## Calculated density, band gap and mean nearest-neighbour distance of crystals of space group Cm

Using the unnamed code with PBE, we computed the density, band gap and mean nearest-neighbour distance of 10 crystals of space group Cm, and the table reports the results.

| crystal | density (g/cm³) | band gap (eV) | mean nearest-neighbour distance (Å) |
|---|---|---|---|
| GaAl3N4 | 3.9 | 3.34 | 1.910 |
| AlBP2 | 2.6 | 1.23 | 2.087 |
| Ga2AsP | 4.6 | 0.81 | 2.411 |
| Zn5CdO6 | 5.7 | 0.46 | 2.010 |
| CdHgS2 | 5.9 | 0.25 | 2.574 |
| Ga3SbAsPN2 | 5.3 | 0.00 | 2.135 |
| In6As5P | 5.2 | 0.00 | 2.640 |
| Ta3Se3S | 10.0 | 0.00 | 2.586 |
| In4SbAsP2 | 5.0 | 0.00 | 2.630 |
| Ta5NbC3 | 13.7 | 0.00 | 2.185 |

The largest mean nearest-neighbour distance in the table belongs to In6As5P (2.640 Å), and the smallest to GaAl3N4 (1.910 Å). As a rule, though not without exceptions, the crystals with the larger mean nearest-neighbour distances show the smaller band gaps. Compared with Ga3SbAsPN2, CdHgS2 has a larger mean nearest-neighbour distance (2.574 Å versus 2.135 Å) but a band gap that is larger (0.25 eV versus 0.00 eV), contrary to the general tendency.

With PBE, volumes usually come out slightly larger than measured, so the calculated densities are slightly too low.